# Tin-doped crystals: calculated maximum gap near the Fermi level, substitution energy and distance to the site's neighbours

The following table gives the maximum gap near the Fermi level, substitution energy and distance to the site's neighbours of 8 tin-doped crystals, as calculated with r2SCAN in the unnamed code.

```
crystal    crystal structure                      defect  max. gap near the Fermi level (eV)  substitution energy (eV)  mean distance to neighbours (Å)
MgSiN2                Pna2_1  Sn-doped, cell of 32 atoms                                 4.0                      4.17                             2.02
Al3GaO6                   R3  Sn-doped, cell of 40 atoms                                 3.8                      4.01                             2.18
ScInSi2O7                 C2  Sn-doped, cell of 44 atoms                                 2.5                      1.84                             2.25
GeO2                P4_12_12  Sn-doped, cell of 24 atoms                                 3.8                      0.97                             1.94
ZnSb                    Pbca  Sn-doped, cell of 32 atoms                                 0.2                      0.76                             2.73
Na3SbSeS3                R3m  Sn-doped, cell of 32 atoms                                 2.1                      0.47                             2.43
Pb2Bi2Te5                 Cm  Sn-doped, cell of 36 atoms                                 0.2                      0.28                             3.15
Sr3SiO                  Pnma  Sn-doped, cell of 40 atoms                                 0.5                     -0.88                             3.47
```

Of the crystals in the table, Sn-doped Sr3SiO had the largest distance to the site's neighbours, at 3.47 Å, and Sn-doped GeO2 the smallest, at 1.94 Å. On the whole, the distance to the site's neighbours decreased as the maximum gap near the Fermi level increased, so that crystals with a larger maximum gap near the Fermi level mostly had a smaller distance to the site's neighbours. A comparison of Sn-doped Sr3SiO and Sn-doped ZnSb gave a contrary result: Sn-doped Sr3SiO had a larger maximum gap near the Fermi level (0.5 eV, against 0.2 eV for Sn-doped ZnSb), but its distance to the site's neighbours was larger (3.47 Å, against 2.73 Å).

Defect energies were computed for the neutral state, taking the pure elements as the reference for atoms added or removed.